Crystals of four elements: density and mean nearest-neighbour distance

The following table gathers the density and mean nearest-neighbour distance of 9 crystals of four elements. All values come from calculations with PBEsol, carried out in VASP 6.6.1.

```
crystal	structure	density (g/cm³)	mean nearest-neighbour distance (Å)
CaMoSnO6	P312	4.87	1.9939
Ta2NbWO8	P-1	9.22	1.9997
CrRhS2O2	Cmmm	5.34	2.0656
CdSiTeC	P3m1	5.33	2.1128
Al4SbPN2	Pmm2	3.71	2.1371
HfNb2WN4	Pmm2	11.95	2.1704
Lu2YBiO6	P4/mmm	8.63	2.2332
Fe4Sb2TeSe	P-6m2	8.61	2.4873
AlGaInSb3	Pmm2	5.19	2.6923
```

In this table, the mean nearest-neighbour distance and the density show no clear relation to each other. The crystals CaMoSnO6 and Ta2NbWO8 have nearly the same mean nearest-neighbour distance, 1.9939 Å and 1.9997 Å, yet their density differs clearly, at 4.87 g/cm³ for CaMoSnO6 and 9.22 g/cm³ for Ta2NbWO8. Calculations of this kind do not tell us whether all of these crystals can actually be made, and some of them exist only on paper.